Table of Poisson's ratio, transverse speed of sound and maximum zone-centre phonon frequency without LO shift for crystals that contain gallium

Each row of the table is one of 7 crystals that contain gallium, with its Poisson's ratio, transverse speed of sound and maximum zone-centre phonon frequency without LO shift as obtained from PET-OMAD-S calculations in UPET.

| crystal | Poisson's ratio | transverse speed of sound (km/s) | max. phonon at Γ, no LO shift (cm⁻¹) |
|---|---|---|---|
| GaInSe2 (P4/mmm) | 0.351 | 1.8 | 155 |
| GaIn4As5 (I-4m2) | 0.295 | 2.1 | 238 |
| GaAuSnS4 (I-4) | 0.288 | 1.8 | 343 |
| Ga8Bi2SbP5 (R3m) | 0.301 | 2.2 | 351 |
| Ga6SbAs2P3 (P3m1) | 0.271 | 2.7 | 356 |
| Ga3AlAs4 (P-4m2) | 0.260 | 2.7 | 368 |
| Y6ScGaN8 (C2/m) | 0.252 | 4.1 | 588 |

Of the crystals in the table, Y6ScGaN8 has the highest maximum zone-centre phonon frequency without LO shift, at 588 cm⁻¹, and GaInSe2 has the lowest, at 155 cm⁻¹. In this table, a higher transverse speed of sound mostly goes along with a higher maximum zone-centre phonon frequency without LO shift. One exception is GaIn4As5 compared with GaAuSnS4: its transverse speed of sound is higher, 2.1 km/s against 1.8 km/s, but its maximum zone-centre phonon frequency without LO shift of 238 cm⁻¹ is lower than the 343 cm⁻¹ of GaAuSnS4.